Crystals that contain niobium compared by elastic constant C12, elastic constant C44, Poisson's ratio and transverse speed of sound

The table lists elastic constant C12, elastic constant C44, Poisson's ratio and transverse speed of sound for 13 crystals that contain niobium, calculated at the SevenNet-l3i5 level with SevenNet.

```
crystal       structure  C12 (GPa)  C44 (GPa)  Poisson's ratio  transverse speed of sound (km/s)
Ti3NbCN3           P4mm     228.55        126             0.28                              4.98
Ti2NbCN2           I4mm     211.08        128             0.26                              4.93
TaNbC2           P4/mmm     276.72        117             0.28                              3.86
NbAlO4            I-4m2     115.90         49             0.35                              3.68
HfNbC2            P-6m2     202.03        146             0.29                              3.68
TiNbAlC           P-6m2     111.25         70             0.30                              3.64
ZrHf2NbN4         I-4m2     174.45         74             0.33                              3.12
Mg4ScNbO8           I-4      71.89         40             0.34                              3.06
Ti3NbCo8            R3m     139.45         56             0.35                              2.82
NaNb2CuO6            R3     125.64         31             0.38                              2.63
NbCoSi     half-Heusler     150.51         28             0.41                              2.27
NbPt8            I4/mmm     177.45         65             0.40                              1.67
NbMnGaCo          F-43m     130.68         30             0.44                              1.44
```

A higher transverse speed of sound tends to go with a lower Poisson's ratio. An exception is NbAlO4: its transverse speed of sound is higher than that of ZrHf2NbN4 (3.68 km/s against 3.12 km/s), yet its Poisson's ratio is higher (0.35 against 0.33).